**The maximum atomic spin moment, change in volume per atom and gap between filled and empty levels of bismuth-doped crystals from calculation**

Calculations with the unnamed code at the r2SCAN+D4 level supply the maximum atomic spin moment, change in volume per atom and gap between filled and empty levels of the 6 bismuth-doped crystals assembled in the table.

| crystal | crystal structure | defect | max. spin moment of an atom (μB) | change in volume (%) | gap between filled and empty levels (eV) |
|---|---|---|---|---|---|
| SiS2 | I-42d | Bi-doped, cell of 48 atoms | 0.14 | 2.887 | 0.300 |
| CdCuAgSiTe4 | I-4 | Bi-doped, cell of 40 atoms | 0.09 | 2.470 | 0.036 |
| ZnAg2SiTe4 | I-4 | Bi-doped, cell of 40 atoms | 0.11 | 2.340 | 0.158 |
| Ga2CuAsSe2 | I-4m2 | Bi-doped, cell of 30 atoms | 0.18 | 2.196 | 0.000 |
| MgSe | zinc blende | Bi-doped, cell of 54 atoms | 0.32 | 1.360 | 0.000 |
| Ga2TeSe2 | I4_1md | Bi-doped, cell of 30 atoms | 0.36 | 0.114 | 0.817 |

The maximum atomic spin moment spans the range from 0.09 μB for Bi-doped CdCuAgSiTe4 to 0.36 μB for Bi-doped Ga2TeSe2. Taken together, the entries show the maximum atomic spin moment falling as the change in volume per atom grows in most cases, so that a larger change in volume per atom mostly goes with a smaller maximum atomic spin moment. A counterexample is provided by Bi-doped SiS2, whose change in volume per atom is larger than that of Bi-doped CdCuAgSiTe4 (2.887 % against 2.470 %) while its maximum atomic spin moment is larger (0.14 μB against 0.09 μB). Those 3 crystals in the table that contain selenium show a mean maximum atomic spin moment of 0.29 μB, the rest one of 0.11 μB.